Crystals that contain zirconium: minimum direct gap, volume per atom and effective hole mass

For 6 crystals that contain zirconium, minimum direct gap, volume per atom and effective hole mass were calculated with PBE using VASP and are tabulated below.

```
crystal             minimum direct gap (eV)  volume per atom (Å³)  hole mass (mₑ)
KLaZr2O6 (Amm2)                        3.59                 14.51           1.473
ZrSi2GeN4O2 (P1)                       3.30                 14.34           3.001
KLaZr2O6 (I-42m)                       3.65                 14.13           1.363
CaSc2ZrO6 (R32)                        3.15                 12.64           0.812
ZrHfTi2O8 (Cmm2)                       2.39                 11.78           2.547
Zr2HfGe2O10 (R-3m)                     2.02                 10.46           1.065
```

At 14.51 Å³, the volume per atom of KLaZr2O6 (Amm2) is the largest volume per atom in the table. At 10.46 Å³, that of Zr2HfGe2O10 is the smallest volume per atom. A larger minimum direct gap tends to go with a larger volume per atom, with some exceptions. Compared with KLaZr2O6 (Amm2), KLaZr2O6 (I-42m) has the larger minimum direct gap (3.65 eV against 3.59 eV), yet its volume per atom of 14.13 Å³ is smaller than the 14.51 Å³ of KLaZr2O6 (Amm2).